**Films that contain nickel: calculated mean nearest-neighbour distance and density of states near the Fermi level**

Collected here are the mean nearest-neighbour distance and density of states near the Fermi level of 11 films that contain nickel. None of the values is taken from experiment, since each was obtained in an r2SCAN+rVV10 calculation with the unnamed plane-wave code.

| crystal | crystal structure | film | mean nearest-neighbour distance (Å) | DOS within 0.2 eV of the Fermi level (states/eV per atom) |
|---|---|---|---|---|
| NiSi(100) | Pmmn | 8.8 Å | 2.2897 | 0.360 |
| Ti2CoNi2Si4(11-20) | P3m1 | 7.7 Å | 2.2948 | 0.553 |
| CoNi2Si6(100) | Immm | 7.6 Å | 2.3001 | 0.255 |
| NiIrSi2(010) | – | 12 Å, Ir at the surface | 2.3073 | 0.309 |
| ZrNi2Si2(100) | I4/mmm | 7.5 Å | 2.3365 | 0.799 |
| NiGe(100) | Pnma | 10.6 Å | 2.3371 | 0.413 |
| MgGa3Ni4(10-10) | R-3m | 3.6 Å | 2.3620 | 0.541 |
| Ta2Ni3(110) | P4/nmm | 6.6 Å | 2.4871 | 0.610 |
| NiSb2(010) | Pnnm | 15.7 Å | 2.5028 | 0.441 |
| HfNi3(0001) | R-3m | 19.0 Å | 2.5147 | 0.259 |
| NiIrSn4(101) | P4/mmm | 10.9 Å | 2.6750 | 0.283 |

The mean nearest-neighbour distance spans a range from 2.2897 Å for NiSi(100) up to 2.6750 Å for NiIrSn4(101). In the present set, the mean nearest-neighbour distance varies without any clear dependence on the density of states near the Fermi level.